Below are the lattice parameter c, effective electron mass, effective hole mass and formation energy of 7 crystals of space group Cc that contain sulfur. Every value was computed with r2SCAN using VASP.

| crystal | c (Å) | electron mass (mₑ) | hole mass (mₑ) | formation energy (eV/atom) |
|---|---|---|---|---|
| AgHgSbS3 | 7.927 | 0.778 | 0.77 | −0.24 |
| In2S3 | 7.409 | 0.236 | 0.81 | −0.74 |
| AgHgAsS3 | 7.845 | 0.647 | 0.99 | −0.20 |
| CdAgAsS3 | 7.774 | 0.441 | 1.13 | −0.38 |
| AgHgPS3 | 7.848 | 0.539 | 1.37 | −0.21 |
| AlInS3 | 7.246 | 0.329 | 1.40 | −0.99 |
| AlGaS3 | 7.032 | 0.380 | 1.42 | −1.04 |

On the whole, crystals with a higher formation energy also have a larger lattice parameter c, though the trend is not strict. Comparing AgHgAsS3 and AgHgSbS3 shows an exception. The formation energy is higher for AgHgAsS3 (−0.20 eV/atom) than for AgHgSbS3 (−0.24 eV/atom). The lattice parameter c, however, is smaller for AgHgAsS3 (7.845 Å) than for AgHgSbS3 (7.927 Å). Taking only the 4 crystals that contain silver, the mean lattice parameter c is 7.848 Å. For the others it is 7.229 Å.